For this part of the work we calculated the mean nearest-neighbour distance and minimum direct gap of 14 crystals that contain barium, using r2SCAN as implemented in VASP, and the results are collected in the table below. No calculation stands behind the mean atomic mass, which we obtained from the formula of each crystal.

| crystal | structure | mean nearest-neighbour distance (Å) | minimum direct gap (eV) | mean atomic mass (u) |
|---|---|---|---|---|
| Ba2SrHf4PbO12 | I4/mmm | 2.233 | 4.38 | 73.77 |
| BaSr2Hf4PbO12 | I4/mmm | 2.223 | 4.32 | 71.29 |
| BaTiO3 | P4mm | 2.097 | 2.61 | 46.64 |
| Ba2NbBiO6 | I4/m | 2.188 | 2.55 | 67.25 |
| BaMgSn2O6 | P4/mmm | 2.191 | 2.12 | 49.50 |
| BaMg2AsP | P3m1 | 2.776 | 2.08 | 58.37 |
| BaHfN2 | P4/nmm | 2.228 | 1.69 | 85.96 |
| BaMg2AsP | P4mm | 2.682 | 1.63 | 58.37 |
| Ba4PdO6 | R-3c | 2.309 | 1.62 | 68.34 |
| Ba2PBr | R-3m | 3.274 | 1.51 | 96.38 |
| BaMg2Bi2 | P-3m1 | 3.078 | 1.07 | 120.78 |
| Ba2GeSnO6 | P4/mmm | 2.132 | 1.07 | 56.20 |
| BaAl2SnO6 | R32 | 1.990 | 0.85 | 40.60 |
| Ba2ZnN2 | I4/mmm | 2.148 | 0.77 | 73.61 |

The mean nearest-neighbour distance ranges from 1.990 Å for BaAl2SnO6 up to 3.274 Å for Ba2PBr. As the mean atomic mass becomes higher, the mean nearest-neighbour distance generally becomes larger as well, though a few crystals may depart from this pattern. This tendency does not hold everywhere. Ba2ZnN2 has a higher mean atomic mass than BaMg2AsP (P3m1) (73.61 u against 58.37 u), yet its mean nearest-neighbour distance of 2.148 Å is smaller than the 2.776 Å of BaMg2AsP (P3m1).

Not all of the crystals considered here are necessarily accessible in practice, as calculations of this kind cannot show that, and some exist only on paper.